# Crystals of space group Cmmm that contain oxygen compared by formation energy and effective electron mass

This table covers 10 crystals of space group Cmmm that contain oxygen. It shows formation energy and effective electron mass. Each value is a PBE result from Quantum ESPRESSO.

```
crystal    formation energy (eV/atom)  electron mass (mₑ)
SnSiO4                         -1.973                0.26
Mg5ZnO6                        -2.458                0.32
SiGeO4                         -2.071                0.33
ZrGeO4                         -2.391                0.36
MnGeO4                         -1.632                0.44
La2YAl3O9                      -3.232                0.53
Ba2I2O                         -2.098                0.62
Sr2I2O                         -2.019                0.66
HfSi3O8                        -2.674                0.68
Ca2I2O                         -1.937                0.69
```

In this table, effective electron mass and formation energy show no clear relation. Of all the crystals here, Ca2I2O has the largest effective electron mass. Its value is 0.69 mₑ. The smallest effective electron mass is that of SnSiO4, 0.26 mₑ.